Table of maximum shift of a host atom and outward shift of the neighbours for point defects in crystals that contain antimony

The maximum shift of a host atom and outward shift of the neighbours given here for 13 point defects in crystals that contain antimony were calculated, with PET-MAD-S 1.6 as the method and UPET as the code.

| crystal | crystal structure | defect | max. shift of a host atom (Å) | mean outward shift of neighbours (Å) |
|---|---|---|---|---|
| GaIn2Sb3 | P3m1 | Sb vacancy (next to 4 In), cell of 23 atoms | 0.6 | -0.394 |
| AlIn7Sb2As6 | Pm | In vacancy (site 1 of 7), cell of 31 atoms | 0.4 | -0.268 |
| AlGaIn2Sb4 | P-4m2 | Al vacancy, cell of 31 atoms | 0.3 | -0.251 |
| Ga3BSbP3 | P3m1 | B vacancy, cell of 31 atoms | 1.7 | -0.239 |
| LaAgSb2 | P4/nmm | Sb vacancy (4-fold site), cell of 31 atoms | 0.2 | -0.209 |
| Ti3W3Sb2 | R32 | Sb vacancy, cell of 31 atoms | 0.1 | -0.063 |
| AlInSbN | P3m1 | Sb-on-Al antisite, cell of 36 atoms | 0.3 | -0.037 |
| Mg4AlSb | R-3m | Mg vacancy (10-fold site), cell of 23 atoms | 0.1 | -0.033 |
| LiSbTe2 | R-3m | Li vacancy, −1% biaxial strain in the (0001) plane, cell of 27 atoms | 0.1 | 0.045 |
| AlGa2Sb2As | Cm | As vacancy (site 2 of 2), cell of 35 atoms | 0.7 | 0.051 |
| BiSbTe2Se | – | Se-on-Sb antisite (next to 1 Se and 5 Te), sheet, cell of 20 atoms | 1.0 | 0.132 |
| LaPd2Sb2 | P4/nmm | Sb-on-Pd antisite (4-fold site), cell of 30 atoms | 0.3 | 0.252 |
| AlInSbP | R3m | Sb-on-P antisite, cell of 28 atoms | 0.3 | 0.287 |

For the 4 entries that contain gallium, the maximum shift of a host atom averages 0.8 Å. The remaining entries average 0.3 Å. For these crystals, knowing the outward shift of the neighbours tells you little about the maximum shift of a host atom.